Using CP2K, we computed the density of states near the Fermi level and work function of 7 films with (11-20) faces that contain ruthenium at the PBE level. The results are listed in the table. The geometries underlying these results were relaxed with PBEsol in a preceding step.

```json
[
  {"crystal": "RuMo(11-20)", "crystal structure": "WC type", "film": "4.1 Å", "DOS within 0.2 eV of the Fermi level (states/eV per atom)": 1.3, "work function (eV)": 4.10},
  {"crystal": "RuW(11-20)", "crystal structure": "R-3m", "film": "4.1 Å", "DOS within 0.2 eV of the Fermi level (states/eV per atom)": 1.0, "work function (eV)": 4.06},
  {"crystal": "IrRu(11-20)", "crystal structure": "R-3m", "film": "8.1 Å", "DOS within 0.2 eV of the Fermi level (states/eV per atom)": 1.4, "work function (eV)": 4.54},
  {"crystal": "NiRuGe4(11-20)", "crystal structure": "R-3m", "film": "6.1 Å", "DOS within 0.2 eV of the Fermi level (states/eV per atom)": 0.5, "work function (eV)": 4.61},
  {"crystal": "LaRu3SiSb(11-20)", "crystal structure": "P-6m2", "film": "5.7 Å", "DOS within 0.2 eV of the Fermi level (states/eV per atom)": 1.1, "work function (eV)": 3.98},
  {"crystal": "NiRu2(11-20)", "crystal structure": "P-3m1", "film": "3.9 Å", "DOS within 0.2 eV of the Fermi level (states/eV per atom)": 1.4, "work function (eV)": 4.30},
  {"crystal": "Al4CuRu(11-20)", "crystal structure": "R-3m", "film": "6.1 Å", "DOS within 0.2 eV of the Fermi level (states/eV per atom)": 0.6, "work function (eV)": 4.48}
]
```

No systematic correlation between the density of states near the Fermi level and the work function is apparent in these data.